For 6 crystals that contain tin, the density of states near the Fermi level and formation energy were calculated with PBEsol, using VASP, and are given in the following table. The column of mean atomic masses does not derive from the calculations. It follows from the composition given by the formula.

```
crystal     structure  DOS within 0.2 eV of the Fermi level (states/eV per atom)  formation energy (eV/atom)  mean atomic mass (u)
CdSnH3F3         Pmmm                                                       0.12                     -0.9321                  36.4
CdGe2SnAs4         Cm                                                       0.33                      0.1762                  84.5
SiGe3Sn4           Cm                                                       0.11                      0.0516                  90.1
Cu5AuSn2         Pmm2                                                       0.26                     -0.0383                  94.0
Sn9C               Cm                                                       0.15                      0.2874                 108.0
CdSnTe2          R-3m                                                       0.28                     -0.2758                 121.6
```

Within this table, the mean atomic mass and the formation energy show no clear relation.